We calculated the band gap and volume per atom for 10 crystals of space group P6_3/mmc with HSE06 in VASP, and the results are listed below. One column is different from the rest: the mean atomic mass follows from the formula and is not a calculated result.

```
crystal  mean atomic mass (u)  band gap (eV)  volume per atom (Å³)
Si                       28.1           1.01                 20.13
WS2                      82.7           1.71                 18.12
GaSe                     74.3           1.75                 24.58
MoS2                     53.4           1.98                 20.13
BaTe                    132.5           2.64                 54.08
SrTe                    107.6           2.91                 46.35
SrO                      51.8           3.98                 20.31
NaH                      12.0           4.26                 16.34
CsI                     129.9           4.66                 73.63
BeS                      20.5           5.25                 19.05
```

The largest band gap belongs to BeS (5.25 eV), and the smallest to Si (1.01 eV). The mean atomic mass does not follow the band gap in any clear way for these crystals.